**Ionisation energy and band gap, calculated for films with (100) faces**

We calculated ionisation energy and band gap for 14 films with (100) faces with PBE, running VASP 6.6.1. The values follow. All calculations use structures relaxed with PBEsol.

\begin{tabular}{lrrrr}
\hline
crystal & crystal structure & film & ionisation energy (eV) & band gap (eV) \\
\hline
PbS2(100) & I4/mcm & 12.1 Å & 4.7 & 0.40 \\
IrSbTe(100) & Pca2\_1 & 6.4 Å & 4.8 & 0.45 \\
AlBN2(100) & Pmn2\_1 & 4.2 Å & 5.2 & 2.23 \\
PdSeS(100) & Pca2\_1 & 5.8 Å & 5.3 & 0.73 \\
Al5As2P3(100) & Imm2 & 7.9 Å & 5.6 & 1.31 \\
MgZn4S5(100) & I-4 & 8.6 Å & 6.0 & 1.77 \\
ZrHfO4(100) & I-4m2 & 8.0 Å & 6.7 & 3.98 \\
Al2O3(100) & C2/m & 17.2 Å & 6.8 & 4.31 \\
SiGeO4(100) & Pmn2\_1 & 7.0 Å & 6.9 & 1.08 \\
LaTaSi2O8(100) & I-4m2 & 10.3 Å & 7.0 & 3.07 \\
Hf2Ti2SeO7(100) & – & 8 Å, Se at the surface & 7.0 & 2.60 \\
ZrO2(100) & P2\_1/c & 5.1 Å & 7.3 & 3.40 \\
NbAlO4(100) & C2/m & 11.6 Å & 7.7 & 3.36 \\
SiO2(100) & rutile & 6.3 Å & 8.7 & 4.69 \\
\hline
\end{tabular}

The largest band gap is that of SiO2(100), at 4.69 eV, and the smallest is that of PbS2(100), at 0.40 eV. A higher ionisation energy tends to go with a larger band gap, though not without exceptions. Hf2Ti2SeO7(100) and ZrHfO4(100) go against this tendency. The ionisation energy of Hf2Ti2SeO7(100) is 7.0 eV and that of ZrHfO4(100) is 6.7 eV, but the band gap of Hf2Ti2SeO7(100), 2.60 eV, is smaller than that of ZrHfO4(100), 3.98 eV. The ionisation energy hardly separates SiGeO4(100) (6.9 eV) from LaTaSi2O8(100) (7.0 eV). Their band gaps, 1.08 eV and 3.07 eV, are clearly apart.